The bulk modulus and elastic constant C44 in this table came from PBEsol calculations run in CP2K 2026.2, one for each of the 13 crystals that contain carbon.

```
crystal     structure  bulk modulus (GPa)  C44 (GPa)
Si5C             P3m1              101.38      56.43
Ti3SnC          Pm-3m              159.14      45.31
SiC3            P-4m2              282.28     311.69
Zr3VC4          Pm-3m              250.05     159.89
Si4Ge3C         P-43m               95.07      74.58
Al2CS             R3m               96.26      43.77
GeSnC6          P-42m              227.45     194.34
SnC       zinc blende              119.80     115.42
ZnNi3C          Pm-3m              219.24      40.88
TaNbC2         P4/mmm              336.20     198.05
TaVC2          P4/mmm              331.55     190.82
CaHgC2O6          R-3               82.81      21.73
TiSiC2            R3m              190.95      26.93
```

On the whole, elastic constant C44 and bulk modulus moved together here. Where the elastic constant C44 was higher, the bulk modulus was mostly higher. An exception we marked was Si4Ge3C. Its elastic constant C44 of 74.58 GPa was higher than the 26.93 GPa of TiSiC2, but its bulk modulus of 95.07 GPa came out lower than the 190.95 GPa of TiSiC2. Another case like that was Si5C versus ZnNi3C. The elastic constant C44 of Si5C came out at 56.43 GPa and that of ZnNi3C at 40.88 GPa, so Si5C was ahead there, but the bulk modulus of Si5C was lower at 101.38 GPa, compared with 219.24 GPa for ZnNi3C. The highest elastic constant C44 in the table belonged to SiC3 (311.69 GPa), and the lowest elastic constant C44 belonged to CaHgC2O6 (21.73 GPa).